For 6 crystals of space group Fmmm that contain iron we compute the maximum atomic spin moment and degree of spin polarisation near the Fermi level with PBEsol in Quantum ESPRESSO. The table gives the values. The column for the mean atomic mass follows from each formula and needs no calculation.

| crystal | max. spin moment of an atom (μB) | mean atomic mass (u) | degree of spin polarisation (%) |
|---|---|---|---|
| Fe4Ru | 2.449 | 64.9 | 16.7 |
| MnFe2Co2 | 2.470 | 56.9 | 9.0 |
| Fe5Co2 | 2.507 | 56.7 | 18.4 |
| MnFe4 | 2.276 | 55.7 | 43.6 |
| Mn2Fe3 | 2.153 | 55.5 | 48.2 |
| CrFe2 | 2.065 | 54.6 | 28.0 |

In most cases a higher degree of spin polarisation near the Fermi level comes with a lower mean atomic mass. A case that does not fit is the comparison of Fe4Ru (degree of spin polarisation near the Fermi level 16.7 %, mean atomic mass 64.9 u) with MnFe2Co2 (degree of spin polarisation near the Fermi level 9.0 %, mean atomic mass 56.9 u), where the higher degree of spin polarisation near the Fermi level is accompanied by a higher mean atomic mass. The degree of spin polarisation near the Fermi level is highest for Mn2Fe3, at 48.2 %, and lowest for MnFe2Co2, at 9.0 %.